This report covers 8 crystals that contain sodium. Their maximum atomic spin moment, band gap and formation energy were obtained from r2SCAN calculations carried out in GPAW 26.7.0 and are given in the following table.

```
crystal     structure  max. spin moment of an atom (μB)  band gap (eV)  formation energy (eV/atom)
NaFeSn2O6        C2/c                               4.1          1.637                      −1.696
K3NaCrCl6        R-3m                               3.5          0.000                      −1.928
K3NaFeCl6        R-3m                               3.5          0.849                      −1.866
NaCrSe2          R-3m                               2.9          1.060                      −1.107
Na3TiCo2O6       C2/m                               2.8          0.385                      −1.984
Na3Ti2CoO6       C2/m                               2.1          0.741                      −2.446
Na2VO3         Cmc2_1                               1.0          0.937                      −2.287
NaV2O5           Pmmn                               0.6          0.539                      −2.535
```

The table shows a tendency for formation energy and maximum atomic spin moment to increase together, though not without exceptions. The comparison of NaCrSe2 with K3NaCrCl6 runs against this tendency. Although the formation energy of NaCrSe2 is higher, at −1.107 eV/atom compared with −1.928 eV/atom, its maximum atomic spin moment of 2.9 μB is smaller than the 3.5 μB of K3NaCrCl6. Of the crystals in the table, NaFeSn2O6 has the largest maximum atomic spin moment, at 4.1 μB, and NaV2O5 the smallest, at 0.6 μB.